**The distance to the site's neighbours and change in volume per atom of hafnium-doped crystals**

Here we summarize MACE-MPA-0 calculations in MACE of the distance to the site's neighbours and change in volume per atom for 8 hafnium-doped crystals.

```
crystal     crystal structure                      defect  mean distance to neighbours (Å)  change in volume (%)
NbMoCN                   P3m1  Hf-doped, cell of 36 atoms                            2.261                  0.89
ZrTaC2                   R-3m  Hf-doped, cell of 28 atoms                            2.311                 -0.34
ScNbCo2Sb2                R3m  Hf-doped, cell of 24 atoms                            2.849                 -0.11
Zr3SiO8                 P-43m  Hf-doped, cell of 48 atoms                            1.996                  1.56
LuTaO4                   P2/c  Hf-doped, cell of 24 atoms                            2.103                  1.64
CaF2                 fluorite  Hf-doped, cell of 24 atoms                            2.250                  0.13
TiMo                CsCl type  Hf-doped, cell of 32 atoms                            2.809                  1.43
TiH                 rock salt  Hf-doped, cell of 32 atoms                            2.176                  1.74
```

The change in volume per atom is largest for Hf-doped TiH, with 1.74 %, and smallest for Hf-doped ZrTaC2, with -0.34 %. As a rule, the change in volume per atom is smaller where the distance to the site's neighbours is larger, with some exceptions. The trend does not hold for Hf-doped TiMo and Hf-doped CaF2. With 2.809 Å against 2.250 Å, Hf-doped TiMo has the larger distance to the site's neighbours, and still its change in volume per atom, at 1.43 %, is larger than that of Hf-doped CaF2, at 0.13 %. A second exception is Hf-doped TiH against Hf-doped Zr3SiO8: Hf-doped TiH has the larger distance to the site's neighbours (2.176 Å against 1.996 Å), yet its change in volume per atom of 1.74 % is larger than the 1.56 % of Hf-doped Zr3SiO8.